Computed values of minimum direct gap, lattice parameter c and mean nearest-neighbour distance for crystals of space group I-42d

The following table contains calculated minimum direct gap, lattice parameter c and mean nearest-neighbour distance for 6 crystals of space group I-42d. The calculations used PBEsol+D3 as implemented in GPAW 26.7.0.

```
crystal  minimum direct gap (eV)    c (Å)  mean nearest-neighbour distance (Å)
MgCdTe2                      1.6  12.7977                                 2.76
MgCdSe2                      1.6  11.9199                                 2.56
CdSiAs2                      0.8  10.8866                                 2.41
ZnSiAs2                      1.0  10.8533                                 2.37
CdGeP2                       0.9  10.7932                                 2.37
CdSiP2                       1.2  10.4495                                 2.31
```

The lattice parameter c and the mean nearest-neighbour distance tend to increase together across the table. The mean nearest-neighbour distance ranges from 2.31 Å for CdSiP2 to 2.76 Å for MgCdTe2.